**A computational survey of volume per atom, net spin moment per atom and degree of spin polarisation near the Fermi level in crystals that contain manganese**

The table below summarises the volume per atom, net spin moment per atom and degree of spin polarisation near the Fermi level of 12 crystals that contain manganese. All values were obtained from PBEsol calculations performed in VASP.

```
crystal,volume per atom (Å³),net moment per atom (μB),degree of spin polarisation (%)
TiMnCo2O6 (R3),9.5,0.3,100.0
V2MnSi (Heusler),12.0,0.0,35.7
MnHg2Sn2 (Fmmm),22.3,0.2,51.2
MnAlFePt (F-43m),12.7,1.0,86.0
MnFe2Ge (Heusler),11.1,0.8,94.5
MnFeCo2 (P4/mmm),11.1,2.2,43.9
ScZrVMn (Pmmm),16.9,1.0,34.8
Mn3Ni3Sn2 (Amm2),13.1,0.9,8.0
Mn3Ga (P6_3/mmc),11.4,0.8,62.7
NaMnCl4 (Cmmm),23.1,0.7,100.0
MnAl3N (P4/mmm),12.7,0.5,18.8
Mn3GeC (Pm-3m),10.5,0.6,35.2
```

Values of the volume per atom range from 9.5 Å³ for TiMnCo2O6 to 23.1 Å³ for NaMnCl4. For the crystals listed, knowledge of the volume per atom gives little indication of the degree of spin polarisation near the Fermi level.